We ran PET-MAD-S 1.6 calculations in UPET 0.3.1 for 13 crystals of two elements. The table shows the resulting density and volume per atom. Note on the mass column: these values come from the formulas, not from the calculations.

```json
[
  {"crystal": "TiO2", "structure": "P3_121", "density (g/cm³)": 2.24, "mean atomic mass (u)": 26.6, "volume per atom (Å³)": 19.75},
  {"crystal": "SiGe", "structure": "P3m1", "density (g/cm³)": 3.91, "mean atomic mass (u)": 50.4, "volume per atom (Å³)": 21.39},
  {"crystal": "TiSi", "structure": "Cmmm", "density (g/cm³)": 4.34, "mean atomic mass (u)": 38.0, "volume per atom (Å³)": 14.52},
  {"crystal": "Ti2C", "structure": "Fd-3m", "density (g/cm³)": 4.49, "mean atomic mass (u)": 35.9, "volume per atom (Å³)": 13.29},
  {"crystal": "Al3Te4", "structure": "Fd-3m", "density (g/cm³)": 4.96, "mean atomic mass (u)": 84.5, "volume per atom (Å³)": 28.27},
  {"crystal": "VC", "structure": "P6_3/mmc", "density (g/cm³)": 4.98, "mean atomic mass (u)": 31.5, "volume per atom (Å³)": 10.51},
  {"crystal": "YGe2", "structure": "P6/mmm", "density (g/cm³)": 6.06, "mean atomic mass (u)": 78.1, "volume per atom (Å³)": 21.39},
  {"crystal": "CdF2", "structure": "P3_121", "density (g/cm³)": 6.49, "mean atomic mass (u)": 50.1, "volume per atom (Å³)": 12.83},
  {"crystal": "SnO2", "structure": "P4_2/nmc", "density (g/cm³)": 7.30, "mean atomic mass (u)": 50.2, "volume per atom (Å³)": 11.43},
  {"crystal": "NiSe", "structure": "NiAs type", "density (g/cm³)": 7.56, "mean atomic mass (u)": 68.8, "volume per atom (Å³)": 15.11},
  {"crystal": "TcN", "structure": "Pm-3m", "density (g/cm³)": 8.48, "mean atomic mass (u)": 55.5, "volume per atom (Å³)": 10.96},
  {"crystal": "CaBi3", "structure": "Cu3Au type", "density (g/cm³)": 9.04, "mean atomic mass (u)": 166.8, "volume per atom (Å³)": 30.63},
  {"crystal": "WP", "structure": "I4_1md", "density (g/cm³)": 12.34, "mean atomic mass (u)": 107.4, "volume per atom (Å³)": 14.45}
]
```

The density ranges from 2.24 g/cm³ for TiO2 to 12.34 g/cm³ for WP. A higher mean atomic mass mostly goes with a higher density here. SiGe breaks the pattern when set beside VC. Its mean atomic mass is higher (50.4 u against 31.5 u). Its density, however, is lower (3.91 g/cm³ against 4.98 g/cm³). SiGe is less dense than VC despite its heavier atoms. This comes down to volume per atom. It is 21.39 Å³ for SiGe and 10.51 Å³ for VC. Mass over volume per atom gives density, so nothing else is needed to explain it. The 3 crystals that contain titanium have a mean density of 3.69 g/cm³. The others average 7.11 g/cm³.